## Mean nearest-neighbour distance and minimum direct gap in sheets that contain selenium

We calculated the mean nearest-neighbour distance and minimum direct gap of 6 sheets that contain selenium. The method was PBEsol. The program was VASP. The results are collected in the table below.

```
crystal        mean nearest-neighbour distance (Å)  minimum direct gap (eV)
Bi4TeSe5                                     2.899                      1.2
GaSbSe3                                      2.666                      1.1
AlSbTe2Se                                    2.812                      1.1
GaTlSe2                                      2.575                      0.7
Ge2SeS3                                      2.423                      0.3
Hf4P2TeSe3Cl2                                2.574                      0.2
```

The mean nearest-neighbour distance is largest for Bi4TeSe5. Its value is 2.899 Å. The mean nearest-neighbour distance is smallest for Ge2SeS3. Its value is 2.423 Å. Now compare the minimum direct gap with the mean nearest-neighbour distance. Crystals with a larger minimum direct gap mostly have a larger mean nearest-neighbour distance as well. This is a tendency, not a strict rule. Take Ge2SeS3 and Hf4P2TeSe3Cl2 as a counterexample. Their minimum direct gap values are 0.3 eV and 0.2 eV. Their mean nearest-neighbour distance values are 2.423 Å and 2.574 Å. So Ge2SeS3 has the larger minimum direct gap, but its mean nearest-neighbour distance is smaller.